For 11 crystals of 5 elements, the mean nearest-neighbour distance and density were calculated with SevenNet-0 using SevenNet 0.13.0. The results are given below. Unlike the other columns, the mean atomic mass follows directly from the formula.

| crystal | structure | mean atomic mass (u) | mean nearest-neighbour distance (Å) | density (g/cm³) |
|---|---|---|---|---|
| Li2SeC2SN2 | Pm | 22 | 1.512 | 1.61 |
| Sc2AlGaInN5 | Imm2 | 37 | 2.150 | 5.66 |
| KScHfSnO6 | Pm | 48 | 2.084 | 5.58 |
| Sr4Zr2SnPbO12 | P4/m | 53 | 2.209 | 6.03 |
| BaNb2Al2Pb3O12 | I4mm | 60 | 2.113 | 7.70 |
| Al2InBSb2P2 | Pmm2 | 61 | 2.317 | 4.37 |
| ZrHfNb3CN4 | Imm2 | 62 | 2.232 | 8.80 |
| ZrHfTiPb3O9 | Cm | 72 | 2.086 | 8.43 |
| Ca3Ag3SbAsP | P-6 | 75 | 2.845 | 5.54 |
| CsRbSnBr4Cl2 | I-4m2 | 81 | 2.865 | 3.67 |
| Ge2Sb2TeSe2S2 | Cm | 82 | 2.577 | 4.85 |

CsRbSnBr4Cl2 shows the largest mean nearest-neighbour distance, 2.865 Å, while Li2SeC2SN2 shows the smallest mean nearest-neighbour distance, 1.512 Å. The mean atomic mass and the mean nearest-neighbour distance generally rise together across the table. The tendency does not hold for ZrHfTiPb3O9 and Sr4Zr2SnPbO12. The mean atomic mass of ZrHfTiPb3O9 is higher, 72 u against 53 u, but its mean nearest-neighbour distance, 2.086 Å, is smaller than that of Sr4Zr2SnPbO12, 2.209 Å.